Each row of the table is one of 8 crystals that contain sulfur. The refractive index, static permittivity, maximum zone-centre phonon frequency without LO shift and mean nearest-neighbour distance are given for each. The calculations used PBEsol and were run in VASP.

| crystal | long-wavelength refractive index | static relative permittivity | max. phonon at Γ, no LO shift (cm⁻¹) | mean nearest-neighbour distance (Å) |
|---|---|---|---|---|
| KPH2SO3 (Cm) | 1.672 | 6.94 | 2271.31 | 1.5030 |
| Mg2Zn2Se3S (P3m1) | 2.389 | 8.52 | 338.50 | 2.4378 |
| Zn3CdS4 (Pm) | 2.468 | 9.16 | 340.30 | 2.3412 |
| SrSO3 (P2_1/m) | 1.792 | 9.32 | 940.89 | 1.7521 |
| Zn8Se3S5 (P3m1) | 2.556 | 9.49 | 335.14 | 2.3421 |
| Ca2MgS3 (P-3m1) | 2.317 | 12.78 | 342.45 | 2.7203 |
| KInS2 (R-3m) | 2.370 | 12.79 | 280.99 | 2.7722 |
| ZrSO (P-4m2) | 2.709 | 17.99 | 485.36 | 2.2001 |

Start with the extremes. KPH2SO3 has the highest maximum zone-centre phonon frequency without LO shift in the table, at 2271.31 cm⁻¹. KInS2 has the lowest, at 280.99 cm⁻¹. The mean nearest-neighbour distance and the maximum zone-centre phonon frequency without LO shift tend to move in opposite directions in this table. A crystal with a larger mean nearest-neighbour distance will most often have a lower maximum zone-centre phonon frequency without LO shift. A few may break the pattern. Not every pair follows the trend. For Ca2MgS3 the mean nearest-neighbour distance is 2.7203 Å and the maximum zone-centre phonon frequency without LO shift is 342.45 cm⁻¹. For Zn8Se3S5 they are 2.3421 Å and 335.14 cm⁻¹. So Ca2MgS3 has the larger mean nearest-neighbour distance, but its maximum zone-centre phonon frequency without LO shift is higher. Now group the crystals. Take the 3 that contain oxygen. Their maximum zone-centre phonon frequency without LO shift averages 1232.52 cm⁻¹. For the rest, the average is 327.48 cm⁻¹.